Calculated density of states near the Fermi level and work function across films that contain phosphorus

Quantum ESPRESSO 7.5 was used to compute the density of states near the Fermi level and work function of 11 films that contain phosphorus with PBEsol. The table collects the results.

| crystal | crystal structure | film | DOS within 0.2 eV of the Fermi level (states/eV per atom) | work function (eV) |
|---|---|---|---|---|
| Al4In6As5P5(11-20) | – | 10 Å, Al at the surface | 0.5 | 4.750 |
| Mn3BP2(100) | – | 8 Å, B at the surface | 0.7 | 4.989 |
| InP(001) | rock salt | 10.9 Å | 0.5 | 4.671 |
| SnP(100) | – | 12 Å, Sn at the surface | 0.3 | 4.731 |
| Bi3As2P(100) | – | 11 Å, P at the surface | 0.2 | 4.465 |
| Mn4BP3(100) | – | 10 Å, B at the surface | 0.6 | 5.008 |
| La2Sb2PTe(100) | – | 9 Å, P at the surface | 0.6 | 4.323 |
| NbP(11-20) | WC type | 8.2 Å | 0.5 | 4.096 |
| Al5Sb2P3(110) | – | 10 Å, Sb at the surface | 0.1 | 4.361 |
| NiSi2AsP2(010) | – | 11 Å, As at the surface | 0.4 | 5.212 |
| MoP2(010) | Cmc2_1 | 11.2 Å | 0.3 | 4.837 |

The density of states near the Fermi level and the work function vary here without a clear connection. Mn3BP2(100) has the highest density of states near the Fermi level in the table, at 0.7 states/eV per atom. Al5Sb2P3(110) has the lowest, at 0.1 states/eV per atom.